# Computed band gap and electronic permittivity for crystals of three elements

Using PBEsol+D3(BJ) as implemented in Quantum ESPRESSO 7.5, we computed the band gap and electronic permittivity of 7 crystals of three elements. The table below summarizes these values. Before these calculations, the structures had been relaxed with r2SCAN. No calculation is needed for the mean atomic mass, which follows from the formula of each crystal.

| crystal | band gap (eV) | mean atomic mass (u) | electronic relative permittivity |
|---|---|---|---|
| Zn4SeS3 (P-43m) | 1.72 | 55 | 6.441 |
| Mg3ZnTe4 (P-43m) | 1.78 | 81 | 6.382 |
| Mg3ZnSe4 (P-43m) | 2.05 | 57 | 5.350 |
| Ba2GeO4 (I4/mmm) | 2.50 | 59 | 4.548 |
| Ba2SnO4 (I4/mmm) | 2.75 | 65 | 4.378 |
| CsMgF3 (cubic perovskite) | 6.82 | 43 | 2.502 |
| KMgF3 (cubic perovskite) | 7.19 | 24 | 2.118 |

Without a single exception, the order of the crystals by band gap is the opposite of their order by electronic permittivity. The mean band gap is 1.85 eV among the 3 crystals that contain zinc and 4.82 eV among the rest. The values of the band gap span from 1.72 eV, found for Zn4SeS3, to 7.19 eV, found for KMgF3.